## Results for crystals of three elements: maximum zone-centre phonon frequency without LO shift and mean nearest-neighbour distance

The table below lists the maximum zone-centre phonon frequency without LO shift and mean nearest-neighbour distance of 14 crystals of three elements, calculated with HSE06 in the unnamed code.

| crystal | max. phonon at Γ, no LO shift (cm⁻¹) | mean nearest-neighbour distance (Å) |
|---|---|---|
| Tl4Bi3Sb (I4/mmm) | 79.04 | 3.3160 |
| HfTi3Ge2 (I4mm) | 350.08 | 2.6827 |
| MgCdS2 (P4/mmm) | 275.34 | 2.6715 |
| Ti2NiW (P4/mmm) | 317.36 | 2.6685 |
| TiNi4Ge3 (Im-3m) | 268.60 | 2.5287 |
| Ga2SiS (I-42d) | 413.65 | 2.4004 |
| LiCo2Ge (Heusler) | 516.26 | 2.3876 |
| ZrNi6Si4 (P-6m2) | 422.83 | 2.2978 |
| Hf2TiC3 (I4/mmm) | 727.71 | 2.2139 |
| Ta2W3C5 (P-6m2) | 745.45 | 2.1966 |
| TiVC2 (R-3m) | 775.03 | 2.0863 |
| Sr2SiO4 (I4/mmm) | 627.40 | 2.0240 |
| HfVF6 (Fm-3m) | 660.51 | 2.0108 |
| ZrGeO4 (I4_1/a) | 807.46 | 1.8297 |

The maximum zone-centre phonon frequency without LO shift ranged from 79.04 cm⁻¹ for Tl4Bi3Sb to 807.46 cm⁻¹ for ZrGeO4. In most cases, the crystals with the larger mean nearest-neighbour distance showed the lower maximum zone-centre phonon frequency without LO shift.

The trend did not hold for HfTi3Ge2 and TiNi4Ge3: HfTi3Ge2 had the larger mean nearest-neighbour distance (2.6827 Å, against 2.5287 Å for TiNi4Ge3), but its maximum zone-centre phonon frequency without LO shift, 350.08 cm⁻¹, was higher than that of TiNi4Ge3, 268.60 cm⁻¹. For the 3 crystals that contain carbon, the mean maximum zone-centre phonon frequency without LO shift came to 749.40 cm⁻¹, compared with 430.78 cm⁻¹ for the others.